Minimum optical phonon frequency, elastic constant C11, Poisson's ratio and Debye temperature of crystals of two elements

For 14 crystals of two elements, the minimum optical phonon frequency, elastic constant C11, Poisson's ratio and Debye temperature given below were obtained from PET-OMat-S calculations performed in UPET 0.3.1.

\begin{tabular}{lrrrrr}
\hline
crystal & structure & min. optical phonon at Γ (cm⁻¹) & C11 (GPa) & Poisson's ratio & elastic Debye temperature (K) \\
\hline
Au5Sb & R32 & 27.2 & 132.26 & 0.428 & 131.8 \\
Tl4C3 & R-3m & -50.0 & 123.40 & 0.305 & 204.2 \\
HfCu3 & P6\_3/mmc & -52.9 & 157.12 & 0.404 & 219.7 \\
CuO & P4\_2/mmc & 165.6 & 206.81 & 0.424 & 304.4 \\
Ta2Re3 & R-3m & 131.0 & 455.40 & 0.299 & 344.8 \\
PdIr3 & Cu3Au type & 110.6 & 410.67 & 0.308 & 347.0 \\
CoW7 & Im-3m & 88.4 & 399.55 & 0.306 & 347.6 \\
Cu3N & ReO3 type & 93.5 & 257.50 & 0.358 & 349.8 \\
ZrAs & P6\_3/mmc & 87.9 & 165.52 & 0.269 & 369.6 \\
Ge4C & I-4m2 & 58.7 & 157.72 & 0.234 & 394.7 \\
Si3P4 & P31c & 81.3 & 116.49 & 0.267 & 461.4 \\
VRu3 & Cu3Au type & 129.7 & 356.65 & 0.297 & 467.3 \\
Cu2C & antifluorite & 207.6 & 340.70 & 0.314 & 488.6 \\
ScAl2 & cubic Laves & 164.6 & 186.91 & 0.178 & 609.4 \\
\hline
\end{tabular}

The elastic constant C11 ranges from 116.49 GPa for Si3P4 to 455.40 GPa for Ta2Re3. For the majority of entries, a higher elastic constant C11 is accompanied by a higher minimum optical phonon frequency. CoW7 and ScAl2 depart from this tendency. CoW7 has the higher elastic constant C11 (399.55 GPa against 186.91 GPa), yet its minimum optical phonon frequency (88.4 cm⁻¹) is lower than that of ScAl2 (164.6 cm⁻¹). Imaginary phonon frequencies are listed in the table as negative values. Each such entry indicates that the structure is not stable in this form.